Maximum zone-centre phonon frequency without LO shift, volume per atom and minimum optical phonon frequency of crystals of space group I-4m2

Below are the maximum zone-centre phonon frequency without LO shift, volume per atom and minimum optical phonon frequency for 9 crystals of space group I-4m2, calculated with PET-MAD-S 1.6 as implemented in UPET.

| crystal | max. phonon at Γ, no LO shift (cm⁻¹) | volume per atom (Å³) | min. optical phonon at Γ (cm⁻¹) |
|---|---|---|---|
| ZnSn | 155.6 | 22.024 | 33.39 |
| TiGaAgRu | 268.4 | 15.062 | 131.30 |
| LiTa2BiN4 | 562.4 | 11.651 | −101.38 |
| Nb4CN2 | 584.2 | 12.253 | 98.13 |
| Hg3Te2Se | 142.7 | 33.582 | 16.52 |
| AlCuAg2 | 229.1 | 15.081 | 105.76 |
| Al2BN3 | 1015.1 | 8.810 | 278.93 |
| GeSb2S4 | 227.5 | 23.219 | −196.25 |
| VWO4 | 673.9 | 10.318 | 101.86 |

Crystals with a larger volume per atom tend to have a lower maximum zone-centre phonon frequency without LO shift, though the trend is not strict. The trend breaks for Nb4CN2 relative to LiTa2BiN4, where a larger volume per atom (12.253 Å³ rather than 11.651 Å³) comes with a maximum zone-centre phonon frequency without LO shift that is higher, namely 584.2 cm⁻¹ rather than 562.4 cm⁻¹. Splitting the table, the 3 crystals that contain nitrogen come to a mean volume per atom of 10.905 Å³, and the others to 19.881 Å³. Of all the entries, Hg3Te2Se shows the largest volume per atom (33.582 Å³) and Al2BN3 the smallest (8.810 Å³). As for the phonon table, the negative frequencies are imaginary ones written with a minus sign. Their presence means this form of the structure is not stable.